### Effective electron mass, effective hole mass and band gap across crystals that contain indium

The table below lists the effective electron mass, effective hole mass and band gap of 15 crystals that contain indium, calculated with PBE in PySCF 2.15.1. Before these calculations, all structures had been relaxed with PBEsol.

| crystal | structure | electron mass (mₑ) | hole mass (mₑ) | band gap (eV) |
|---|---|---|---|---|
| Sc5InN6 | P2/m | 0.27 | 0.443 | 0.513 |
| Sc2AlInN4 | P4/mmm | 0.29 | 0.297 | 0.843 |
| InBN2 | P3m1 | 0.19 | 0.400 | 0.890 |
| ScAlInN3 | P3m1 | 0.54 | 0.682 | 1.700 |
| AlIn2As3 | C222 | 0.03 | 0.078 | 0.398 |
| AlGaIn2As2P2 | Pmm2 | 0.07 | 0.134 | 0.681 |
| InBr | Cmcm | 0.21 | 0.248 | 0.804 |
| InAlSb2 | P3m1 | 0.13 | 0.098 | 0.386 |
| AlIn3B2Sb3P3 | P31m | 0.18 | 0.181 | 0.641 |
| AlInAsP | Pmm2 | 0.11 | 0.186 | 1.093 |
| Al3InAs2P2 | Pmm2 | 0.32 | 0.256 | 1.251 |
| InB3N4 | P-43m | 0.87 | 0.991 | 3.472 |
| GaInAsP | Pmm2 | 0.03 | 0.069 | 0.300 |
| YAlInN3 | P3m1 | 0.43 | 0.667 | 1.582 |
| Al2In3BSb3P3 | P31m | 0.10 | 0.167 | 0.394 |

A larger band gap tends to come with a larger effective hole mass in this table. AlInAsP and Sc5InN6 go against this: AlInAsP has a band gap of 1.093 eV and Sc5InN6 one of 0.513 eV, but the effective hole mass is 0.186 mₑ for AlInAsP and 0.443 mₑ for Sc5InN6, so that of AlInAsP is smaller. Splitting the table helps here: 6 crystals contain nitrogen, with a mean band gap of 1.500 eV, against 0.661 eV for the others. The band gap ranges from 0.300 eV for GaInAsP up to 3.472 eV for InB3N4.